Table of change in volume per atom, distance to the site's neighbours and substitution energy: nickel-doped crystals

Logged here are 18 nickel-doped crystals with their change in volume per atom, distance to the site's neighbours and substitution energy, computed at the MACE-MPA-0 level using MACE.

| crystal | crystal structure | defect | change in volume (%) | mean distance to neighbours (Å) | substitution energy (eV) |
|---|---|---|---|---|---|
| PdPb2 | I4/mcm | Ni-doped, cell of 24 atoms | -1.08 | 2.9410 | 0.97 |
| Y3Pd4 | R-3 | Ni-doped, cell of 28 atoms | -0.52 | 2.9101 | 1.15 |
| Au | fcc | Ni-doped, cell of 27 atoms | -1.38 | 2.8833 | 0.44 |
| FePt3 | P4/mmm | Ni-doped, cell of 32 atoms | -0.33 | 2.7691 | 0.52 |
| TiPt3 | Cu3Au type | Ni-doped, cell of 32 atoms | -0.85 | 2.7430 | 0.40 |
| PtIrMo6 | Pm-3 | Ni-doped, cell of 32 atoms | -0.97 | 2.7407 | 0.71 |
| Al5Co2 | P6_3/mmc | Ni-doped, cell of 28 atoms | -1.44 | 2.7374 | 0.26 |
| Mo | bcc | Ni-doped, cell of 32 atoms | -0.67 | 2.7291 | 0.85 |
| WSi2 | I4/mmm | Ni-doped, cell of 27 atoms | -0.56 | 2.5963 | 0.79 |
| ZnTe | wurtzite | Ni-doped, cell of 36 atoms | -0.89 | 2.5519 | 1.37 |
| Sn | diamond | Ni-doped, cell of 32 atoms | -2.89 | 2.4784 | 0.37 |
| Mg2PtSi | P6_3/mmc | Ni-doped, cell of 32 atoms | -0.82 | 2.3740 | 1.42 |
| NbN | WC type | Ni-doped, cell of 36 atoms | -0.63 | 2.2954 | 3.20 |
| GaP | wurtzite | Ni-doped, cell of 36 atoms | -1.22 | 2.2295 | 0.73 |
| VMoN2 | P6_3/mmc | Ni-doped, cell of 32 atoms | -0.32 | 2.1241 | 2.45 |
| AlN | zinc blende | Ni-doped, cell of 54 atoms | 0.05 | 2.0739 | 5.22 |
| SiC | P3m1 | Ni-doped, cell of 70 atoms | -0.01 | 1.9282 | 3.02 |
| C | diamond | Ni-doped, cell of 54 atoms | 2.46 | 1.7751 | 5.70 |

There is a general tendency in the table for a higher substitution energy to go with a larger change in volume per atom, although it does not hold for every pair. It does not hold for Ni-doped ZnTe against Ni-doped FePt3: substitution energy 1.37 eV against 0.52 eV, but change in volume per atom -0.89 % against -0.33 %, so the change in volume per atom of Ni-doped ZnTe is smaller. Another pair that goes against the trend is Ni-doped GaP and Ni-doped TiPt3. The substitution energy of Ni-doped GaP is higher (0.73 eV vs 0.40 eV), but its change in volume per atom of -1.22 % is smaller than the -0.85 % of Ni-doped TiPt3. For change in volume per atom, the extremes are Ni-doped C at 2.46 % and Ni-doped Sn at -2.89 %, the former being the largest and the latter the smallest in the set. All defects are taken as neutral. Defect energies refer to exchange of atoms with the pure elements.